Using SIESTA 5.4.2 with AM05, the band gaps were calculated for 16 crystals that contain mercury, and the table below presents them side by side. The structures used here were not relaxed with the same method but had been relaxed beforehand with PBEsol. While the other values are calculated, the mean atomic mass simply follows from the chemical formula of each crystal.

| crystal | structure | mean atomic mass (u) | band gap (eV) |
|---|---|---|---|
| CdHg5Te6 | P31m | 157 | 0.00 |
| Hg3Se2 | P-42_1m | 152 | 0.00 |
| CdHg2Te3 | Imm2 | 149 | 0.00 |
| Hg4TeSe2S | P3m1 | 140 | 0.00 |
| CuHg4As3 | P-6m2 | 136 | 0.00 |
| Cd2Hg2Te3Se | P3m1 | 136 | 0.00 |
| ZnCdHgTe3 | Imm2 | 127 | 0.45 |
| ZnCdHgSe3 | Imm2 | 103 | 0.30 |
| Mg2HgTe2Se | P3m1 | 97 | 0.59 |
| Mg8Hg4Te7Se4S | P3m1 | 93 | 0.62 |
| ZnHgS2 | P3m1 | 83 | 0.65 |
| Mg2HgTeSeS | Pm | 81 | 0.79 |
| Cd5HgS6 | Cm | 80 | 0.96 |
| ZnCdHgS3 | Imm2 | 79 | 0.89 |
| Sr2HgOsO6 | Fm-3m | 66 | 0.00 |
| Mg2HgSeS2 | P3m1 | 65 | 0.87 |

A general trend links the two properties, in that a larger band gap usually comes with a lower mean atomic mass. Compare Mg2HgTe2Se with Sr2HgOsO6: Mg2HgTe2Se has the larger band gap, 0.59 eV against 0.00 eV, while its mean atomic mass of 97 u is higher than the 66 u of Sr2HgOsO6. Going down a group for one element, as in ZnCdHgS3 0.89 eV, ZnCdHgSe3 0.30 eV, ZnCdHgTe3 0.45 eV, does not produce a steady trend in the band gap. Calculations of this kind do not show whether all of these crystals can actually be made, and some of them exist only on paper.